## Crystals of two elements: density of states near the Fermi level and Fermi velocity

We calculate the density of states near the Fermi level and Fermi velocity of 9 crystals of two elements with PBE+SOC, running Elk 10.4.9, and collect the results in this table. The calculations start from structures already relaxed with PBE. The calculations do not produce the mean atomic mass. We compute it from the formula.

```
crystal    structure  DOS within 0.2 eV of the Fermi level (states/eV per atom)  mean Fermi velocity (×10⁵ m/s)  mean atomic mass (u)
TlBi2         P6/mmm                                                        0.5                             8.6                207.45
HgBi2         P6/mmm                                                        0.5                             7.8                206.18
CdBi2         P6/mmm                                                        0.6                             7.4                176.79
GePb     zinc blende                                                        0.2                             8.0                139.91
NbW        CsCl type                                                        0.6                             7.8                138.37
SrCd       CsCl type                                                        0.7                             5.5                100.02
GeSn       NiAs type                                                        0.5                             9.7                 95.67
NbV        CsCl type                                                        1.9                             3.9                 71.92
TiNi       CsCl type                                                        1.4                             3.3                 53.28
```

The data show a tendency for the Fermi velocity to fall as the density of states near the Fermi level rises, so crystals with a higher density of states near the Fermi level mostly show a lower Fermi velocity. GeSn breaks the pattern relative to GePb. Its density of states near the Fermi level is higher (0.5 states/eV per atom against 0.2 states/eV per atom), while its Fermi velocity is higher (9.7 ×10⁵ m/s against 8.0 ×10⁵ m/s). The Fermi velocity ranges from 3.3 ×10⁵ m/s for TiNi to 9.7 ×10⁵ m/s for GeSn.